# Point defects in crystals that contain oxygen: distance to the site's neighbours, maximum atomic spin moment, gap between filled and empty levels and change in volume per atom

Below are 6 point defects in crystals that contain oxygen, each with its distance to the site's neighbours, maximum atomic spin moment, gap between filled and empty levels and change in volume per atom as calculated with PBEsol in the unnamed code.

```
crystal	crystal structure	defect	mean distance to neighbours (Å)	max. spin moment of an atom (μB)	gap between filled and empty levels (eV)	change in volume (%)
TaInO4	P2/c	3.12% P	2.434	0.39	0.610	2.34
Sc2O3	C2/m	Ti-doped, cell of 45 atoms	2.058	0.54	0.143	-0.57
MgZnO2	P3m1	Cu-doped, cell of 36 atoms	1.978	0.58	0.000	-0.16
HfTi2VO8	P2	Sb-doped, cell of 48 atoms	2.007	0.85	0.000	-0.08
Ta2NiO6	P4_2/mnm	Cu-doped, cell of 36 atoms	2.085	1.56	0.114	0.37
ScFeBi2O6	R3	16.7% Cl	2.878	3.17	0.000	19.99
```

Crystals with a larger maximum atomic spin moment mostly have a smaller gap between filled and empty levels. Compare Cu-doped Ta2NiO6 and Cu-doped MgZnO2. The maximum atomic spin moment of Cu-doped Ta2NiO6 is larger, 1.56 μB against 0.58 μB, but its gap between filled and empty levels is larger: 0.114 eV against 0.000 eV.